## Mean nearest-neighbour distance, band gap and maximum atomic spin moment in single layers

The table lists the mean nearest-neighbour distance, band gap and maximum atomic spin moment of 8 single layers, calculated with r2SCAN in the unnamed plane-wave code.

```
crystal        mean nearest-neighbour distance (Å)  band gap (eV)  max. spin moment of an atom (μB)
CoPd5Br2                                    2.6837          0.000                             2.456
Cr4BrCl3O4                                  2.1058          1.584                             2.448
CrOF                                        1.9513          2.054                             2.432
V2Br3F3                                     2.1898          0.000                             1.651
VWTe4                                       2.7153          0.000                             1.269
ZrVS4                                       2.4344          0.000                             1.123
VSnS4                                       2.4378          0.000                             1.063
Ga2Ni2S4BrCl3                               2.3187          0.000                             0.173
```

With 2.7153 Å, VWTe4 shows the largest mean nearest-neighbour distance of the crystals listed, whereas CrOF shows the smallest mean nearest-neighbour distance, 1.9513 Å. In most cases, the mean nearest-neighbour distance is smaller where the band gap is larger.